We calculate the band gaps of 15 crystals that contain aluminium with PBE0, using VASP, and collect the results in the table below. A relaxation with PBEsol provides the crystal structures used here. Unlike the other columns, the mean atomic mass comes directly from the formula rather than from the calculations.

| crystal | structure | mean atomic mass (u) | band gap (eV) |
|---|---|---|---|
| AlInAg2Se4 | I-4 | 84.2 | 2.24 |
| AlIn4P5 | R3m | 64.1 | 2.43 |
| AlIn3P4 | P-4m2 | 61.9 | 2.62 |
| Sr2TaAlO6 | R-3 | 47.9 | 5.94 |
| Al10Sb3As2P5 | Pm | 47.0 | 2.09 |
| Y2AlInN4 | P2/m | 47.0 | 3.33 |
| AlAgO2 | P6_3/mmc | 41.7 | 3.72 |
| Al3AsP2 | I-4m2 | 36.3 | 2.84 |
| YSc2AlO6 | P-6m2 | 30.2 | 5.89 |
| Sc3AlN4 | I4/mmm | 27.2 | 2.07 |
| LiAl4Cu3O8 | C2 | 27.1 | 3.57 |
| Sc2AlN3 | Cmc2_1 | 26.5 | 2.62 |
| Al2PN | R3m | 24.7 | 0.87 |
| AlGaInB5N8 | Pm | 23.6 | 4.70 |
| Al2O3 | P-3m1 | 20.4 | 7.19 |

- No consistent trend links the mean atomic mass to the band gap among the crystals listed.
- Crystals that contain oxygen, 5 in number, reach a mean band gap of 5.26 eV, while the others reach 2.58 eV.
- Sr2TaAlO6 and Y2AlInN4 have nearly the same mean atomic mass (47.9 u and 47.0 u), but their band gap differs clearly (5.94 eV against 3.33 eV).
- Of all crystals listed, Al2O3 shows the largest band gap, at 7.19 eV, while Al2PN shows the smallest, at 0.87 eV.